The table below lists effective hole mass, minimum direct gap and effective electron mass for 7 sheets that contain selenium, calculated with rev-vdW-DF2 in CP2K. Crystal structures were relaxed beforehand with PBE+D3(BJ).

| crystal | form | hole mass (mₑ) | minimum direct gap (eV) | electron mass (mₑ) |
|---|---|---|---|---|
| HfSe2 | 4 layers | 0.2 | 1.42 | 0.32 |
| ZrSeS | 5 layers | 0.2 | 1.08 | 0.42 |
| WMoTeSe3 | single layer | 0.6 | 1.36 | 0.54 |
| ZnSnSe2 | 2 layers | 1.0 | 0.83 | 0.43 |
| WSeS | 3 layers | 1.0 | 0.54 | 0.61 |
| W2MoSe3S3 | 2 layers | 1.1 | 1.40 | 0.80 |
| MoSe2 | 2 layers | 1.2 | 1.49 | 0.67 |

MoSe2 has the largest minimum direct gap, 1.49 eV, and WSeS the smallest, 0.54 eV. In this table, minimum direct gap and effective hole mass show no clear relation. HfSe2 (minimum direct gap 1.42 eV, effective hole mass 0.2 mₑ) and W2MoSe3S3 (minimum direct gap 1.40 eV, effective hole mass 1.1 mₑ) match closely in minimum direct gap but not in effective hole mass.